The bulk modulus and elastic constant C33 of 12 crystals of space group R3m were determined by LDA calculations in VASP and are presented below.

```
crystal     bulk modulus (GPa)  C33 (GPa)
MgZnTe2                  45.67         81
MoAsBr                   59.81         68
AlIn4As2P3               69.04        130
Cd2Sn2Se3S               70.05         91
Al5AsP4                  86.58        166
AlBP2                   111.66        291
Al2PN                   118.12        282
MgSnN2                  130.48        243
ZrHfNi2Sn2              147.35        252
YSc2AlN4                220.28        453
AlBN2                   264.22        701
HfSi4GeN8               266.60        528
```

The highest elastic constant C33 in the table, 701 GPa, belongs to AlBN2, and the lowest, 68 GPa, to MoAsBr. The elastic constant C33 generally follows the bulk modulus, being higher in crystals whose bulk modulus is higher. One departure from the trend concerns MgSnN2 and AlBP2: the bulk modulus of MgSnN2 is higher (130.48 GPa versus 111.66 GPa), yet its elastic constant C33 (243 GPa) is lower than that of AlBP2 (291 GPa). Crystals that contain nitrogen, 5 in number, show a mean elastic constant C33 of 441 GPa, whereas the others show a mean of 154 GPa.

These results do not show that every crystal considered can be synthesised. Several of the structures are hypothetical.